### Computed minimum direct gap and volume per atom for a set of crystals that contain nitrogen

Each of the 8 crystals that contain nitrogen in the table has its minimum direct gap and volume per atom from a calculation with PBE, run in VASP.

| crystal | minimum direct gap (eV) | volume per atom (Å³) |
|---|---|---|
| GaInN2 (Pmn2_1) | 0.311 | 13.8 |
| Y4AlN5 (R-3m) | 1.003 | 13.5 |
| ScAlInN3 (I4mm) | 1.018 | 11.2 |
| InAlN2 (Cm) | 1.112 | 13.1 |
| Na2TaNbN4 (C2/m) | 1.146 | 12.1 |
| Al2InBN4 (Cm) | 1.715 | 10.6 |
| Li16Sb2N8O (R-3) | 2.413 | 9.9 |
| ScAl3Ga2N6 (C2/m) | 2.964 | 9.4 |

The largest minimum direct gap belongs to ScAl3Ga2N6 (2.964 eV), the smallest minimum direct gap to GaInN2 (0.311 eV). Crystals with a larger volume per atom mostly have a smaller minimum direct gap.

InAlN2 and ScAlInN3 go against the tendency. With 13.1 Å³ against 11.2 Å³, the volume per atom of InAlN2 is larger, while its minimum direct gap, 1.112 eV, is larger than that of ScAlInN3, 1.018 eV. For the minimum direct gap, the mean is 1.039 eV over the 4 crystals that contain indium and 1.881 eV over all others.